## Calculated volume per atom, band gap, bulk modulus and minimum optical phonon frequency of crystals that contain arsenic

The table below gives the volume per atom, band gap, bulk modulus and minimum optical phonon frequency for 8 crystals that contain arsenic. All values were obtained from PBEsol calculations carried out in VASP 6.6.1.

\begin{tabular}{lrrrrr}
\hline
crystal & structure & volume per atom (Å³) & band gap (eV) & bulk modulus (GPa) & min. optical phonon at Γ (cm⁻¹) \\
\hline
Cd2AsI & R3m & 32.65 & 0.00 & 26.5 & 28.9 \\
AlGaIn2Sb3As & Amm2 & 30.16 & 0.00 & 49.6 & 31.6 \\
In3As2P & P3m1 & 27.30 & 0.00 & 59.0 & 38.5 \\
GaIn2As3 & P-3m1 & 21.29 & 0.00 & 74.6 & 41.6 \\
Ga2In3As2P3 & Imm2 & 24.22 & 0.29 & 67.4 & 41.8 \\
Al4SbAs2P & Cm & 23.74 & 0.78 & 69.3 & 59.2 \\
Al2Ga2Sb3As & Fmm2 & 27.30 & 0.28 & 56.9 & 59.8 \\
FeAsI & Pmn2\_1 & 18.74 & 0.26 & 97.3 & 115.8 \\
\hline
\end{tabular}

Of all entries, the minimum optical phonon frequency is highest for FeAsI, at 115.8 cm⁻¹, and lowest for Cd2AsI, at 28.9 cm⁻¹. For the majority of entries, a crystal whose minimum optical phonon frequency is higher than that of another has a smaller volume per atom. For Al2Ga2Sb3As and GaIn2As3 the trend is reversed: Al2Ga2Sb3As has the higher minimum optical phonon frequency of the two (59.8 cm⁻¹ against 41.6 cm⁻¹), while its volume per atom is larger (27.30 Å³ against 21.29 Å³). A mean minimum optical phonon frequency of 38.4 cm⁻¹ is found for the 4 crystals that contain indium, and one of 65.9 cm⁻¹ for all others.